### Maximum shift of a host atom and defect formation energy for a set of oxygen interstitials in crystals that contain carbon

Each row of the table below is one of 7 oxygen interstitials in crystals that contain carbon. The columns give the maximum shift of a host atom and defect formation energy, which we calculated with r2SCAN in VASP 6.6.1.

| crystal | crystal structure | defect | max. shift of a host atom (Å) | defect formation energy (eV) |
|---|---|---|---|---|
| C | diamond | O interstitial, cell of 55 atoms | 0.39 | 8.2 |
| Zr2Hf2C3N | R-3m | O interstitial, cell of 33 atoms | 0.16 | 0.9 |
| TaC | NiAs type | O interstitial, cell of 37 atoms | 0.39 | 0.0 |
| LiC6 | P6/mmm | O interstitial, cell of 43 atoms | 0.75 | -0.2 |
| K2PtC2 | P-3m1 | O interstitial, cell of 31 atoms | 0.68 | -0.6 |
| NbSiC2 | R3m | O interstitial, cell of 29 atoms | 0.52 | -1.4 |
| HfWC | P3m1 | O interstitial, cell of 28 atoms | 2.12 | -2.6 |

The largest maximum shift of a host atom in the table belonged to the O interstitial in HfWC, with 2.12 Å, and the smallest to the O interstitial in Zr2Hf2C3N, with 0.16 Å. As a rule, a higher defect formation energy went along with a smaller maximum shift of a host atom in this table. The rule was a tendency, and it had exceptions. The trend breaks for the O interstitial in LiC6 and the O interstitial in NbSiC2. Although the defect formation energy of the O interstitial in LiC6 is higher (-0.2 eV, compared with -1.4 eV for the O interstitial in NbSiC2), the maximum shift of a host atom of the O interstitial in LiC6 is larger (0.75 Å, compared with 0.52 Å).